### Exercise on crystals that contain titanium: formation energy and volume per atom

We start from 10 crystals that contain titanium. For each of them the table gives the formation energy and volume per atom, calculated at the PBE level with CP2K.

\begin{tabular}{lrrr}
\hline
crystal & structure & formation energy (eV/atom) & volume per atom (Å³) \\
\hline
ZrTiO4 & I4\_1/a & -3.222 & 11.06 \\
Hf2TiSiO8 & I-4m2 & -3.195 & 11.58 \\
TiCo2MoSi2 & Pmc2\_1 & -0.644 & 12.74 \\
TiNbO4 & Cm & -2.744 & 12.96 \\
Sr2TiPbO6 & P4/mmm & -2.306 & 14.19 \\
Ti3V2Ge3 & P6\_3/mcm & -0.607 & 15.29 \\
KTiO3 & P4mm & -2.241 & 15.53 \\
TiCO4 & F-43m & -1.948 & 16.68 \\
HfTiGe2 & Pmma & -0.441 & 17.78 \\
TiNb2MoS8 & Pm & -0.885 & 19.23 \\
\hline
\end{tabular}

In most cases, the crystal with the larger volume per atom also has the higher formation energy. The tendency does not hold for KTiO3 and TiCo2MoSi2. The volume per atom of KTiO3 is larger, 15.53 Å³ against 12.74 Å³, but its formation energy, -2.241 eV/atom, is lower than that of TiCo2MoSi2, -0.644 eV/atom. Among the crystals that contain oxygen, 6 in number, the formation energy averages -2.609 eV/atom. The other crystals average -0.644 eV/atom. The formation energy is highest for HfTiGe2, at -0.441 eV/atom, and lowest for ZrTiO4, at -3.222 eV/atom. With a volume per atom of 15.29 Å³ and 15.53 Å³, Ti3V2Ge3 and KTiO3 are almost alike in this respect. Their formation energy is not: -0.607 eV/atom against -2.241 eV/atom.